Calculations with PBEsol+D3(BJ), run in SIESTA, supplied the maximum atomic spin moment and gap between filled and empty levels of the 11 point defects in crystals that contain silicon collected in the table below. The crystal structures used here had previously been brought to equilibrium with PBE.

| crystal | crystal structure | defect | max. spin moment of an atom (μB) | gap between filled and empty levels (eV) |
|---|---|---|---|---|
| Mg4Si3SnN8 | C2 | Ga-doped, cell of 32 atoms | 0.124 | 0.00 |
| Si2SnO6 | C2 | Al-doped, cell of 36 atoms | 0.146 | 0.00 |
| Mg2SiSnN4 | C2 | Al-doped, cell of 32 atoms | 0.187 | 0.00 |
| Al2Ga2SiO8 | Cm | Zn-doped, cell of 26 atoms | 0.195 | 0.00 |
| SiO2 | C2 | Ga-doped, cell of 24 atoms | 0.230 | 0.00 |
| Mg2SiGeN4 | Pc | N vacancy (site 4 of 4), cell of 31 atoms | 0.278 | 0.22 |
| Si5GeN8 | Pm | S-doped, cell of 28 atoms | 0.467 | 0.11 |
| Si3N4 | I-43d | C-doped, cell of 28 atoms | 0.492 | 0.75 |
| Li4SiO4 | P-1 | N-doped, cell of 36 atoms | 0.651 | 0.30 |
| Ge2SiN4 | P2_1/m | C-doped, cell of 28 atoms | 0.713 | 0.29 |
| SiGeN2O | Cm | Ge vacancy, −1.5% biaxial strain in the (001) plane, cell of 34 atoms | 0.760 | 0.32 |

- Among the 3 entries that contain tin, the mean gap between filled and empty levels is 0.00 eV, while for the others it is 0.25 eV.
- As a rule, crystals with a larger gap between filled and empty levels here also have a larger maximum atomic spin moment, though the pattern is not without exceptions.
- The comparison between C-doped Si3N4 and C-doped Ge2SiN4 breaks the pattern. The gap between filled and empty levels is 0.75 eV for C-doped Si3N4 and 0.29 eV for C-doped Ge2SiN4, but the maximum atomic spin moment of C-doped Si3N4, 0.492 μB, is smaller than the 0.713 μB found for C-doped Ge2SiN4.